For 7 crystals of space group Cmmm that contain cobalt, the volume per atom, density of states near the Fermi level and formation energy were calculated with r2SCAN using VASP 6.6.1, and the results are given in the table. No calculation is required for the mean atomic mass, which is determined by the formula.

\begin{tabular}{lrrrr}
\hline
crystal & mean atomic mass (u) & volume per atom (Å³) & DOS within 0.2 eV of the Fermi level (states/eV per atom) & formation energy (eV/atom) \\
\hline
AlInCo4B4 & 42.08 & 9.563 & 0.54 & -0.13 \\
Al2Co & 37.63 & 12.464 & 0.39 & -0.30 \\
Al4CoCu2Pt & 61.13 & 12.944 & 0.22 & -0.53 \\
ZrTaCo4Si4 & 62.02 & 12.851 & 0.41 & -0.60 \\
Al4CoNiPt2 & 76.96 & 12.938 & 0.43 & -0.80 \\
Al4CoPtRu2 & 70.51 & 13.085 & 0.35 & -0.82 \\
Al4CoPtIr2 & 93.30 & 13.223 & 0.21 & -0.94 \\
\hline
\end{tabular}

Values of the density of states near the Fermi level range from 0.21 states/eV per atom for Al4CoPtIr2 to 0.54 states/eV per atom for AlInCo4B4. Across the table, a larger volume per atom mostly coincides with a lower density of states near the Fermi level. One deviation is seen for Al4CoNiPt2 compared with Al2Co: the volume per atom is larger for Al4CoNiPt2 (12.938 Å³) than for Al2Co (12.464 Å³), whereas the density of states near the Fermi level of Al4CoNiPt2 (0.43 states/eV per atom) is higher than that of Al2Co (0.39 states/eV per atom). The density of states near the Fermi level of Al4CoPtRu2 is 0.35 states/eV per atom, that of Al4CoPtIr2 is 0.21 states/eV per atom, although their volumes per atom are close, at 13.085 Å³ and 13.223 Å³. For the remaining crystals the mean density of states near the Fermi level is 0.45 states/eV per atom, whereas for the 4 crystals that contain platinum it is 0.30 states/eV per atom.